For 9 crystals of two elements I calculated the formation energies with RPA@r2SCAN, running the calculations in VASP 6.6.1. The table lists the results. Before these calculations, the crystal structures were relaxed with r2SCAN. Note on the mean atomic mass: it is derived from the formula, not from the calculations.

| crystal | structure | mean atomic mass (u) | formation energy (eV/atom) |
|---|---|---|---|
| Pd2W | I4/mmm | 132.23 | 0.066 |
| NiIr | R-3m | 125.46 | 0.027 |
| Pd3Sn | Fm-3m | 109.49 | -0.552 |
| GaSe | zinc blende | 74.35 | -0.141 |
| SiGe | Pmma | 50.36 | 0.003 |
| CoS | NiAs type | 45.50 | -0.355 |
| BAs | wurtzite | 42.87 | -0.150 |
| Mn2B | I4/mcm | 40.23 | -0.387 |
| VB | Cmcm | 30.88 | -0.845 |

- The formation energy is highest for Pd2W, at 0.066 eV/atom, and lowest for VB, at -0.845 eV/atom.
- Most crystals with a higher formation energy also come out with a higher mean atomic mass.
- Compare BAs with Pd3Sn. With -0.150 eV/atom against -0.552 eV/atom, BAs has a higher formation energy, yet its mean atomic mass of 42.87 u is lower than the 109.49 u of Pd3Sn.
- Averaged over the 3 crystals that contain boron, the formation energy is -0.461 eV/atom. For the rest it is -0.159 eV/atom.